Here we look at 14 crystals that contain bromine. Their effective hole mass, minimum direct gap and effective electron mass were calculated with PBEsol in VASP 6.6.1 and are given in the table.

```
crystal       structure  hole mass (mₑ)  minimum direct gap (eV)  electron mass (mₑ)
Cs2CdPbBr6       P4/mmm            0.19                    1.852                 0.3
Mg2PBr            P-6m2            0.58                    0.777                 0.2
SrBrCl             Cmmm            2.53                    4.761                 0.4
RbTlBr4          P2_1/c            1.57                    1.113                 0.4
Ag5BrCl4         I4/mmm            0.49                    2.179                 0.2
ZnSnBr6             R-3            0.49                    0.848                 0.3
Cs2SnPbBr5Cl       Amm2            0.09                    0.780                 0.2
Cd2Bi2S4IBr          Cm            1.10                    1.731                 0.3
Cs2Ge2Br3Cl3      P-4m2            0.05                    0.444                 0.1
Cs2SnPbIBr5        Pmmm            0.08                    0.645                 0.1
RbBr          rock salt            1.34                    4.218                 0.4
TlPbI2Br           Pmmm            0.31                    1.225                 0.6
CsGeBr3             R3m            0.05                    0.443                 0.1
Cs2Sn2Br3Cl3      P-4m2            0.04                    0.352                 0.1
```

The minimum direct gap and the effective hole mass mostly rise together here. The tendency does not hold everywhere. Compare Cs2CdPbBr6 and Mg2PBr: the minimum direct gap is 1.852 eV for Cs2CdPbBr6 and 0.777 eV for Mg2PBr, while the effective hole mass is 0.19 mₑ for Cs2CdPbBr6 and 0.58 mₑ for Mg2PBr, so the effective hole mass of Cs2CdPbBr6 is smaller. Among the crystals that contain caesium, 6 in all, the mean effective hole mass is 0.08 mₑ, while the remaining crystals average 1.05 mₑ. The effective hole mass spans from 0.04 mₑ for Cs2Sn2Br3Cl3 to 2.53 mₑ for SrBrCl.